The table lists the calculated band gap, lattice parameter c and formation energy of 6 crystals of space group C2/m that contain oxygen, obtained at the revTPSS level with VASP 6.6.1. The mean atomic mass in the table was not a result of the calculations. It followed directly from the chemical formula.

| crystal | band gap (eV) | mean atomic mass (u) | c (Å) | formation energy (eV/atom) |
|---|---|---|---|---|
| BaBiO3 | 0.00 | 79 | 6.2254 | −1.91 |
| ZrSi3O8 | 3.16 | 25 | 4.3740 | −2.77 |
| Si3SnO8 | 3.43 | 28 | 4.3694 | −2.42 |
| TiSi3O8 | 1.79 | 22 | 4.3148 | −2.75 |
| Si3CO8 | 3.06 | 19 | 4.2160 | −1.82 |
| Si3GeO8 | 3.81 | 24 | 4.2743 | −2.47 |

The lattice parameter c and the mean atomic mass tended to go up together in this table. Not every pair followed this tendency. ZrSi3O8 had the larger lattice parameter c (4.3740 Å against 4.3694 Å for Si3SnO8), yet its mean atomic mass was lower: 25 u against 28 u. Among these crystals, BaBiO3 had the largest lattice parameter c, at 6.2254 Å, and Si3CO8 the smallest, at 4.2160 Å.